### Volume per atom, formation energy and effective electron mass in crystals that contain selenium

For 16 crystals that contain selenium I computed the volume per atom, formation energy and effective electron mass using PBEsol+D3(BJ) as implemented in SIESTA 5.4.2. The values are collected below. The column with mean atomic mass is taken from the formula, not from any calculation.

```
crystal,structure,volume per atom (Å³),mean atomic mass (u),formation energy (eV/atom),electron mass (mₑ)
Cd4HgSe5,I-4m2,28.1,104.51,-0.4194,0.035
ZnCd4Se5,I-4m2,26.7,90.99,-0.4794,0.068
Cd4Te2SeS,Cm,29.6,101.98,-0.3732,0.071
Cd4TeSeS2,Cm,27.3,90.04,-0.4868,0.086
Zn4Te3Se,P-43m,26.5,90.41,-0.2154,0.091
Zn3HgSe2S2,Pmm2,22.0,77.35,-0.5495,0.096
MgZnSe2,P6_3mc,24.1,61.91,-0.8360,0.133
Zn4TeSeS2,P-42m,22.0,66.53,-0.5090,0.140
Zn7Se3S4,R3m,19.9,58.77,-0.7415,0.145
Zn5SeS4,I-4m2,19.7,53.41,-0.7652,0.167
Mg6Cd2SeS7,Cm,23.2,42.13,-1.2745,0.218
Mg5SeS4,I-4m2,23.1,32.87,-1.4559,0.239
Na2MgSeS,I2_12_12_1,25.0,36.26,-1.1689,0.262
Na4Mg2SeS3,Fmm2,24.4,31.57,-1.2138,0.279
Al2SeS,Cm,22.3,41.25,-0.7902,0.417
Al2SeS,R3m,22.3,41.25,-0.7741,0.418
```

Where the effective electron mass is larger, the mean atomic mass tends to be lower, with some exceptions. Al2SeS (Cm) does not fit this: its effective electron mass is larger than that of Mg5SeS4 (0.417 mₑ against 0.239 mₑ), yet its mean atomic mass is higher (41.25 u against 32.87 u). The 12 crystals that contain sulfur have a mean effective electron mass of 0.211 mₑ, the others one of 0.082 mₑ.